# Computed heat capacity at 300 K and minimum optical phonon frequency of crystals of three elements

Using UPET 0.3.1 at the PET-OMAD-S level, we obtain the heat capacity at 300 K and minimum optical phonon frequency of 17 crystals of three elements, listed in the table.

| crystal | isobaric heat capacity at 300 K (J/(K·mol of atoms)) | min. optical phonon at Γ (cm⁻¹) |
|---|---|---|
| CdHgS2 (P-4m2) | 23.4 | 33.4 |
| In2HgTe4 (I-4) | 24.7 | 36.7 |
| InPt5P (P4/mmm) | 24.2 | 58.9 |
| AlIn2P3 (I-4m2) | 22.1 | 63.6 |
| CdSnSe2 (R-3m) | 25.5 | 72.0 |
| BeSnAs2 (I-42d) | 21.9 | 74.9 |
| WSi3C4 (P3m1) | 15.4 | 84.9 |
| ZrHf3N4 (P4/mmm) | 19.7 | 103.4 |
| CaMoO4 (I4_1/a) | 19.4 | 104.3 |
| HfPdSi (Pnma) | 23.1 | 104.3 |
| GaIn2N3 (P-3m1) | 21.9 | 107.6 |
| Al2CuRh (Heusler) | 23.6 | 126.0 |
| Li2AuGe (F-43m) | 23.1 | 126.1 |
| NaScSe2 (R-3m) | 24.3 | 126.9 |
| CaCdO2 (P4/mmm) | 22.2 | 126.9 |
| InNiSb (half-Heusler) | 24.8 | 137.7 |
| GaAlN2 (P3m1) | 16.8 | 173.7 |

The minimum optical phonon frequency does not follow the heat capacity at 300 K in any clear way across these crystals. InPt5P and NaScSe2 have nearly the same heat capacity at 300 K (24.2 J/(K·mol of atoms) and 24.3 J/(K·mol of atoms)), but clearly different values of the minimum optical phonon frequency (58.9 cm⁻¹ and 126.9 cm⁻¹). The minimum optical phonon frequency spans from 33.4 cm⁻¹ for CdHgS2 to 173.7 cm⁻¹ for GaAlN2. The 3 crystals that contain nitrogen have a mean minimum optical phonon frequency of 128.2 cm⁻¹, and the others have one of 91.2 cm⁻¹.